Crystals of space group Cm that contain selenium and their calculated formation energy, effective hole mass and band gap

The formation energy, effective hole mass and band gap given below for 13 crystals of space group Cm that contain selenium come from calculations with PBE in VASP.

```
crystal	formation energy (eV/atom)	hole mass (mₑ)	band gap (eV)
Mg3Cd3Se4S2	-0.9626	0.427	1.5
LuScTa2Se8	-0.9266	0.514	0.7
Mg3SnPb2Se3S3	-0.8641	0.286	0.7
Cs4TeSe5	-0.8524	2.274	0.8
Cs3KSe6	-0.8212	2.229	0.7
MgZn5Se6	-0.7890	0.306	1.3
Cs4Te5Se	-0.7558	1.914	0.5
Zn7HgSe2S6	-0.6779	0.366	1.2
Cd12Te2Se9S	-0.5860	0.188	0.5
Cd6TeSe4S	-0.5848	0.185	0.3
ZnCd3Te2Se2	-0.5280	0.129	0.4
Zn6SnTe6Se	-0.3714	0.463	0.3
Ge5SnTe4Se2	-0.1606	0.224	0.4
```

At one end of the range sits Ge5SnTe4Se2, whose formation energy is -0.1606 eV/atom, and at the other end sits Mg3Cd3Se4S2, with -0.9626 eV/atom. There is a general tendency for the formation energy to be lower where the band gap is larger. MgZn5Se6 and LuScTa2Se8 run against this tendency. Although the band gap of MgZn5Se6 is larger, 1.3 eV as against 0.7 eV, its formation energy (-0.7890 eV/atom) is higher than that of LuScTa2Se8 (-0.9266 eV/atom). For the 7 crystals that contain tellurium, the mean formation energy comes to -0.5484 eV/atom, and for the rest it comes to -0.8402 eV/atom.